Tabulated are calculated volume per atom, density and shear modulus (GFN1-xTB, tblite 0.8.0) for 6 crystals of space group I-4m2.

```
crystal,volume per atom (Å³),density (g/cm³),shear modulus (GPa)
Si4PbC5,12.3,5.14,116
Ga3As2P,23.5,4.60,32
Si4Ge5Pb,24.7,4.58,31
AlIn2AsP2,24.8,4.40,23
Al2GaAs3,22.4,4.30,28
AlGa2P3,22.1,3.25,38
```

The shear modulus is highest for Si4PbC5, at 116 GPa, and lowest for AlIn2AsP2, at 23 GPa. A larger volume per atom tends to go with a lower shear modulus. An exception is Ga3As2P: its volume per atom is larger than that of Al2GaAs3 (23.5 Å³ against 22.4 Å³), yet its shear modulus is higher (32 GPa against 28 GPa). Averaged over the 3 crystals that contain arsenic, the shear modulus is 28 GPa. The remaining crystals average 62 GPa.